Calculated maximum gap near the Fermi level and maximum atomic spin moment for point defects in crystals that contain germanium

For 7 point defects in crystals that contain germanium the table gives maximum gap near the Fermi level and maximum atomic spin moment. The numbers were calculated with PBE, run in SIESTA 5.4.2.

| crystal | crystal structure | defect | max. gap near the Fermi level (eV) | max. spin moment of an atom (μB) |
|---|---|---|---|---|
| GeSe2 | I-42d | Cl-doped, cell of 24 atoms | 0.864 | 0.144 |
| Si5GeN8 | I-4 | N vacancy (next to 3 Si), cell of 27 atoms | 1.097 | 0.347 |
| Si2GeO6 | C2 | 4.17% H | 2.003 | 0.384 |
| Zn2GeSnN4 | Pc | Zn vacancy (site 2 of 2), cell of 31 atoms | 0.791 | 0.429 |
| Si3Ge3N8 | R-3m | Si vacancy (6-fold site), cell of 27 atoms | 0.666 | 0.457 |
| Mg2GeSnN4 | Pc | 6.25% C | 0.907 | 0.680 |
| KNaGeF6 | F-43m | 16.7% O | 3.377 | 0.946 |

Plot maximum gap near the Fermi level against maximum atomic spin moment for this set and you get a scatter without an obvious trend. The maximum gap near the Fermi level spans from the Si vacancy in Si3Ge3N8, at 0.666 eV, to KNaGeF6 with 16.7% O, at 3.377 eV.